For 6 crystals of space group Amm2 we calculated the effective hole mass, density and mean nearest-neighbour distance with RPBE, running SIESTA, and the results are summarised below.

| crystal | hole mass (mₑ) | density (g/cm³) | mean nearest-neighbour distance (Å) |
|---|---|---|---|
| KHf2BiO6 | 1.84 | 7.840 | 2.1701 |
| KScHf2O6 | 1.84 | 6.185 | 2.1063 |
| KYHf2O6 | 1.70 | 6.685 | 2.1600 |
| Sr3ZrHfTiO9 | 1.50 | 5.720 | 2.1648 |
| KLaHf2O6 | 1.43 | 7.229 | 2.2182 |
| TaNbTl6O8 | 0.78 | 7.489 | 2.2420 |

Crystals with a larger effective hole mass tend to have a smaller mean nearest-neighbour distance. Compare KHf2BiO6 and KYHf2O6: 1.84 mₑ against 1.70 mₑ for the effective hole mass, but 2.1701 Å against 2.1600 Å for the mean nearest-neighbour distance, so the mean nearest-neighbour distance of KHf2BiO6 is larger despite its larger effective hole mass.

RPBE typically overestimates volumes slightly, and the densities are correspondingly a little too low.